Here you find 8 films that contain magnesium with their band gap and mean nearest-neighbour distance, each calculated with PBEsol in the unnamed plane-wave code.

\begin{tabular}{lrrrr}
\hline
crystal & crystal structure & film & band gap (eV) & mean nearest-neighbour distance (Å) \\
\hline
Mg2ZnCdO4(11-20) & P3m1 & 6.7 Å & 1.6 & 1.94 \\
MgF2(110) & – & 10 Å, F at the surface & 5.9 & 1.95 \\
Mg3ClF5(110) & – & 10 Å, Cl at the surface & 2.8 & 2.02 \\
Mg3BrF5(110) & – & 10 Å, Br at the surface & 1.1 & 2.04 \\
LaMg4ScZn4(100) & – & 9 Å, Sc at the surface & 0.0 & 2.68 \\
LaYMg4Zn4(100) & – & 9 Å, Y at the surface & 0.0 & 2.70 \\
LaCeMg4Zn4(100) & – & 9 Å, Ce at the surface & 0.0 & 2.71 \\
LaMg2Zn2(100) & – & 9 Å, La at the surface & 0.0 & 2.72 \\
\hline
\end{tabular}

Mg2ZnCdO4(11-20) (1.94 Å) and MgF2(110) (1.95 Å) hardly differ in mean nearest-neighbour distance. Their band gap values, 1.6 eV and 5.9 eV, differ clearly. In general, a larger mean nearest-neighbour distance goes with a smaller band gap in this table. MgF2(110) and Mg2ZnCdO4(11-20) go against the tendency. The mean nearest-neighbour distance of MgF2(110) is larger (1.95 Å, compared with 1.94 Å), and still its band gap is larger: 5.9 eV compared with 1.6 eV. Averaged over the 5 crystals that contain zinc, the band gap comes to 0.3 eV. The other crystals give a mean of 3.3 eV.